For 20 point defects in crystals that contain platinum I computed the change in volume per atom and distance to the site's neighbours with PBEsol in VASP, and the results are collected in the table below.

| crystal | crystal structure | defect | change in volume (%) | mean distance to neighbours (Å) |
|---|---|---|---|---|
| PtRu3 | P-6m2 | 16.7% Ag, −1% biaxial strain in the (0001) plane | 2.756 | 2.772 |
| CoCu2Pt3 | P3m1 | 8.33% Ir | -0.390 | 2.680 |
| PtSn | NiAs type | In-doped, cell of 32 atoms | 0.003 | 2.768 |
| Mn3Pt2Mo3 | P-6m2 | 25% Ga | 0.215 | 2.705 |
| CaScPt4 | F-43m | Ti-doped, cell of 24 atoms | -1.740 | 3.095 |
| PtSnTe2S2 | Cm | As-doped, cell of 24 atoms | -1.990 | 2.643 |
| ZnCdPt2 | P4/mmm | In-doped, cell of 32 atoms | 0.171 | 2.880 |
| GaInPt | half-Heusler | Ni-doped, cell of 24 atoms | -1.666 | 2.565 |
| Al2CuPt2 | P3m1 | Co-doped, cell of 30 atoms | -1.453 | 2.546 |
| Co4PdPt3 | Pmmm | 16.7% Al | -1.047 | 2.615 |
| CoNiPt | P3m1 | 25% Pd | 2.590 | 2.630 |
| Sr4PtO6 | R-3c | Fe-doped, cell of 44 atoms | -1.012 | 1.949 |
| Pt3Ru5 | C2 | 8.33% Au | 0.397 | 2.749 |
| FeNi4Pt | P3m1 | 25% Li | 1.703 | 2.584 |
| Mn2Ni5Pt | P4/mmm | 10% Cu | 0.516 | 2.509 |
| ZrPtGe | half-Heusler | Lu-doped, cell of 24 atoms | 0.947 | 2.720 |
| Pt | fcc | Li-doped, cell of 27 atoms | -0.965 | 2.718 |
| Hg2Pt | P4/mmm | Co-doped, cell of 24 atoms | -1.750 | 2.749 |
| Al2CoPt | P4/mmm | Fe-doped, cell of 32 atoms | -0.119 | 2.476 |
| SrPdPtAs2 | Cmme | Ag-doped, cell of 30 atoms | 0.826 | 2.624 |

There is no obvious connection between the distance to the site's neighbours and the change in volume per atom across these crystals. Ni-doped GaInPt and FeNi4Pt with 25% Li are close in distance to the site's neighbours (2.565 Å compared with 2.584 Å) while their change in volume per atom values, -1.666 % and 1.703 %, are well apart.